**Formation energy, density and volume per atom of crystals that contain tin**

The formation energy, density and volume per atom of 8 crystals that contain tin were calculated with r2SCAN-L, using VASP 6.6.1, and are collected in the table. Unlike the other quantities, the mean atomic mass is obtained from the formula rather than from the calculations.

```
crystal            formation energy (eV/atom)  density (g/cm³)  mean atomic mass (u)  volume per atom (Å³)
CaSnF6 (Fm-3m)                         -3.161              3.0                  34.1                 18.75
CaCu2Sn2 (P4/nmm)                      -0.278              6.3                  80.9                 21.29
CaCu2Sn2 (Cmcm)                        -0.274              6.2                  80.9                 21.69
CaCu2Sn2 (I4/mmm)                      -0.269              6.2                  80.9                 21.66
AuPd2SnSb (P3m1)                       -0.252             10.6                 130.1                 20.30
Nb3Sn (Pm-3n)                          -0.175              8.8                  99.4                 18.75
Sn7C (P-43m)                            0.384              5.8                 105.4                 30.14
SnC7 (P-43m)                            1.298              5.2                  25.3                  8.15
```

With 10.6 g/cm³, AuPd2SnSb shows the highest density of the crystals listed, whereas CaSnF6 shows the lowest density, 3.0 g/cm³. In most cases, the mean atomic mass is higher where the density is higher. CaCu2Sn2 (P4/nmm) and Sn7C run counter to this trend. The density is 6.3 g/cm³ for CaCu2Sn2 (P4/nmm) and 5.8 g/cm³ for Sn7C, whereas the mean atomic mass is 80.9 u and 105.4 u, so that the mean atomic mass of CaCu2Sn2 (P4/nmm) is lower despite its higher density. Sn7C has heavier atoms than CaCu2Sn2 (P4/nmm) and is nonetheless less dense. The explanation is its larger volume per atom, 30.14 Å³ against 21.29 Å³, since density is the mean atomic mass over the volume per atom.